For 19 crystals that contain cobalt, the formation energy and maximum atomic spin moment shown below come from calculations with PBE, run in VASP. The mean atomic mass is not a result of the calculations. It follows directly from the chemical formula.

| crystal | mean atomic mass (u) | formation energy (eV/atom) | max. spin moment of an atom (μB) |
|---|---|---|---|
| GaCoSn2 (Cmce) | 92 | -0.09 | 0.00 |
| Co6Ge4C (P6_3/mmc) | 60 | -0.16 | 0.00 |
| Mg3Al7Co3 (P6_3/mmc) | 34 | -0.23 | 0.00 |
| TaCoPtAs3 (Pmc2_1) | 110 | -0.34 | 0.00 |
| V9CoC6 (I4/m) | 37 | -0.32 | 0.00 |
| HfCoGe (Pnma) | 103 | -0.67 | 0.00 |
| La3Co4Si4 (Immm) | 70 | -0.63 | 0.31 |
| Co2Ni4W6B (Fd-3m) | 113 | -0.08 | 0.48 |
| Hf10CoSb5 (I422) | 153 | -0.46 | 0.56 |
| Ce2AlCo2As (P4mm) | 83 | -0.56 | 0.60 |
| Co3CuTe4 (P2/m) | 94 | -0.05 | 0.66 |
| La2MnCo3Si4 (P-4m2) | 62 | -0.67 | 0.72 |
| SrCoNiAs2 (I-4m2) | 71 | -0.62 | 0.87 |
| Cs2CoP2 (Cmcm) | 77 | -0.36 | 1.03 |
| AlCo (Pmm2) | 43 | -0.29 | 1.26 |
| MnFe5Co (Cm) | 56 | 0.03 | 2.34 |
| TaCr7Co4As12 (Pm) | 70 | -0.21 | 2.44 |
| Cr2TlCo (Heusler) | 92 | 0.70 | 2.92 |
| Mn4Co4Si3Ge (Pm) | 51 | -0.38 | 3.01 |

In this table, formation energy and maximum atomic spin moment show no clear relation to each other. The 3 crystals that contain silicon have a mean formation energy of -0.56 eV/atom, the others one of -0.23 eV/atom.